Maximum atomic spin moment and density of states near the Fermi level of crystals of two elements

The table below lists the maximum atomic spin moment and density of states near the Fermi level of 7 crystals of two elements, all of which I calculated with PBE in Quantum ESPRESSO.

```
crystal	structure	max. spin moment of an atom (μB)	DOS within 0.2 eV of the Fermi level (states/eV per atom)
Ni2Pd	Immm	0.8	1.7
NiPt	P4/mmm	0.8	1.5
Ni4N	R-3m	0.7	1.4
CrTe	NiAs type	3.3	1.2
MnMo	Cmmm	1.8	0.9
Fe2Ni3	I4/mmm	2.7	0.7
MnPt	CsCl type	3.9	0.5
```

Where one crystal has a larger maximum atomic spin moment than another, its density of states near the Fermi level is usually lower. Compare Ni2Pd and Ni4N. Although the maximum atomic spin moment of Ni2Pd (0.8 μB) is larger than that of Ni4N (0.7 μB), the density of states near the Fermi level of Ni2Pd (1.7 states/eV per atom) is higher than that of Ni4N (1.4 states/eV per atom). A mean maximum atomic spin moment of 1.2 μB for the 4 crystals that contain nickel stands against a mean of 3.0 μB for all others.